# Calculated density of states near the Fermi level and Fermi velocity of crystals of space group R-3m

The values in the table were not taken from experiment but calculated with SCAN in VASP 6.6.1: they gave the density of states near the Fermi level and Fermi velocity of 10 crystals of space group R-3m. The calculations started from structures that had been relaxed with PBE. The column for mean atomic mass did not come from the calculations. It was worked out from the formula.

```
crystal  DOS within 0.2 eV of the Fermi level (states/eV per atom)  mean atomic mass (u)  mean Fermi velocity (×10⁵ m/s)
Ga2TeS                                                        0.43                 74.78                            8.34
ZrWN2                                                         0.45                 75.77                            6.10
YTaS2                                                         0.77                 83.49                            4.08
Hf2CN                                                         0.22                 95.75                            9.31
CuPt                                                          0.52                129.31                            6.44
In2TeS                                                        0.50                 97.32                            7.06
TaBiS2                                                        0.58                113.51                            4.65
TaVC2                                                         0.40                 63.98                            4.98
Ti2CN                                                         0.32                 30.44                            6.19
Zr2CN                                                         0.24                 52.12                            8.49
```

In this set, the Fermi velocity ranged from 4.08 ×10⁵ m/s for YTaS2 to 9.31 ×10⁵ m/s for Hf2CN. On the whole, the Fermi velocity was lower where the density of states near the Fermi level was higher. For CuPt compared with TaVC2, the tendency was reversed. The density of states near the Fermi level was 0.52 states/eV per atom against 0.40 states/eV per atom, while the Fermi velocity was 6.44 ×10⁵ m/s against 4.98 ×10⁵ m/s, so CuPt had the higher density of states near the Fermi level and still the higher Fermi velocity. With only one element exchanged for its heavier group partner at each step, the Fermi velocity went up every time: Ti2CN 6.19 ×10⁵ m/s, Zr2CN 8.49 ×10⁵ m/s, Hf2CN 9.31 ×10⁵ m/s. Taking only the 3 crystals that contain tantalum, we obtained a mean Fermi velocity of 4.57 ×10⁵ m/s, compared with 7.42 ×10⁵ m/s for all others.